**The band gaps of selected crystals that contain chlorine, as calculated**

For 8 crystals that contain chlorine, we report the band gaps as obtained from calculations with RPBE, run in Quantum ESPRESSO. The calculations start from crystal structures that had previously been relaxed with PBE. The column with the mean atomic mass is taken from the formula of each crystal rather than from the calculations.

```
crystal   structure  mean atomic mass (u)  band gap (eV)
AgCl      rock salt                 71.66          1.111
Zr2NCl        P-6m2                 57.98          0.000
Cs4Br3Cl       Cmmm                100.85          4.639
Ag2BrCl      P4/mmm                 82.77          0.807
LiInPCl       P-6m2                 47.05          0.000
LiInBiCl      P-6m2                 91.55          0.000
Ag4Br3Cl      Pm-3m                 88.33          0.810
Tl4Br3Cl       Cmmm                136.59          2.178
```

Taken together, the 4 crystals in the table that contain bromine reach a mean band gap of 2.109 eV, while the others average 0.278 eV. In general, the band gap follows the mean atomic mass: where the mean atomic mass is higher, the band gap is usually larger too. Set against AgCl, LiInBiCl breaks the pattern: with 91.55 u its mean atomic mass is higher than the 71.66 u of AgCl, but with 0.000 eV its band gap is smaller than the 1.111 eV of AgCl. As is usual for RPBE, the calculated band gaps tend to fall below the measured ones.